## Table of distance to the site's neighbours and change in volume per atom for nitrogen-doped crystals that contain oxygen

The following 14 nitrogen-doped crystals that contain oxygen were calculated with PBEsol, using the unnamed code. For each crystal the table shows the distance to the site's neighbours and change in volume per atom.

| crystal | crystal structure | defect | mean distance to neighbours (Å) | change in volume (%) |
|---|---|---|---|---|
| CaFe2Si4O12 | C2 | N-doped, cell of 38 atoms | 1.7383 | −2.3 |
| K2TiWO6 | Amm2 | N-doped, cell of 30 atoms | 1.7898 | −0.6 |
| Ni3TeO6 | R3 | N-doped, cell of 40 atoms | 1.9574 | −0.4 |
| Mg2VO3 | Immm | N-doped, cell of 36 atoms | 2.0582 | −0.1 |
| HfNb3O8 | Immm | N-doped, cell of 24 atoms | 2.0487 | 0.1 |
| MgZn3O4 | P3m1 | N-doped, cell of 32 atoms | 1.9586 | 0.1 |
| BaRuO3 | R-3m | N-doped, cell of 30 atoms | 1.7882 | 0.1 |
| Ba2LaRuO6 | P-1 | N-doped, cell of 40 atoms | 1.6867 | 0.3 |
| SrTiO3 | cubic perovskite | N-doped, cell of 40 atoms | 1.9525 | 0.5 |
| Re3MoO12 | P4/mmm | N-doped, cell of 32 atoms | 1.8756 | 0.5 |
| ZrO2 | I4_1/amd | N-doped, cell of 30 atoms | 2.1518 | 0.6 |
| Sc2O3 | C2/m | N-doped, cell of 30 atoms | 2.1561 | 0.6 |
| TiSiO4 | P2 | N-doped, cell of 36 atoms | 1.8835 | 0.8 |
| HfWO5 | Pm | N-doped, cell of 28 atoms | 1.7774 | 0.8 |

Looking at the distance to the site's neighbours column, the largest value is 2.1561 Å for N-doped Sc2O3 and the smallest is 1.6867 Å for N-doped Ba2LaRuO6. We see no clear trend connecting the change in volume per atom to the distance to the site's neighbours here. Although the distance to the site's neighbours of N-doped K2TiWO6 (1.7898 Å) is close to that of N-doped HfWO5 (1.7774 Å), their changes in volume per atom differ clearly, at −0.6 % and 0.8 %.